For 11 crystals that contain niobium, the densities of states near the Fermi level were calculated with AM05 using Quantum ESPRESSO, and the table gives the results. Before these calculations, all structures had been relaxed with PBE. No calculation enters the mean atomic mass, which the formula alone fixes.

<table>
<tr><th>crystal</th><th>mean atomic mass (u)</th><th>DOS within 0.2 eV of the Fermi level (states/eV per atom)</th></tr>
<tr><td>NbN (WC type)</td><td>53.5</td><td>0.117</td></tr>
<tr><td>NbVN2 (Pmm2)</td><td>43.0</td><td>0.137</td></tr>
<tr><td>NbN (NiAs type)</td><td>53.5</td><td>0.209</td></tr>
<tr><td>Ba2ZrNbO6 (Fm-3m)</td><td>55.5</td><td>0.218</td></tr>
<tr><td>Hf2Nb2MoC5 (R-3m)</td><td>69.9</td><td>0.323</td></tr>
<tr><td>Zr2NbN3 (P-3m1)</td><td>52.9</td><td>0.364</td></tr>
<tr><td>Ti2NbCN2 (P3m1)</td><td>38.1</td><td>0.389</td></tr>
<tr><td>Ta2Nb2MoC5 (R-3m)</td><td>70.4</td><td>0.397</td></tr>
<tr><td>HfNbN2 (P4/mmm)</td><td>74.9</td><td>0.440</td></tr>
<tr><td>TaNbCN (Pmm2)</td><td>75.0</td><td>0.524</td></tr>
<tr><td>HfNb5 (P2/m)</td><td>107.2</td><td>1.431</td></tr>
</table>

At 1.431 states/eV per atom, the density of states near the Fermi level of HfNb5 is the highest in the set, and at 0.117 states/eV per atom, that of NbN (WC type) is the lowest. Where the mean atomic mass is higher, the density of states near the Fermi level is usually higher too. NbN (WC type) and Ti2NbCN2 run against this tendency: NbN (WC type) has the higher mean atomic mass (53.5 u against 38.1 u), yet its density of states near the Fermi level is lower, 0.117 states/eV per atom against 0.389 states/eV per atom.